Crystals that contain zirconium: formation energies

For 10 crystals that contain zirconium, the table gives the formation energies as calculated in VASP 6.6.1 at the PBEsol level. Mean atomic masses need no calculation of the kind above. They are read off the chemical formula.

```
crystal               formation energy (eV/atom)  mean atomic mass (u)
ZrNb2Mo3C6 (P2/m)                         -0.330                    53
ZrPd2 (I4/mmm)                            -0.769                   101
Zr2NbGe2C (I-4m2)                          0.244                    72
ZrHf3N4 (Cmmm)                            -1.982                    85
ZrVC2 (P4/nmm)                            -0.548                    42
ZrAg (R-3m)                                0.065                   100
Zr5Sn3 (P6_3/mcm)                         -0.648                   102
Zr3Nb2Al3 (P6_3/mcm)                      -0.373                    68
Zr2CN (Fd-3m)                             -1.494                    52
ZrVRuN3 (P-6)                             -0.593                    48
```

Sorting the rows by formation energy leaves the mean atomic mass without any recognisable pattern. The mean formation energy is -1.356 eV/atom among the 3 crystals that contain nitrogen and -0.337 eV/atom among the rest. Zr2NbGe2C has the highest formation energy in the table, 0.244 eV/atom, and ZrHf3N4 has the lowest formation energy, -1.982 eV/atom. Not all of these crystals are necessarily possible to make, and calculations of this kind cannot decide this. Some exist only on paper.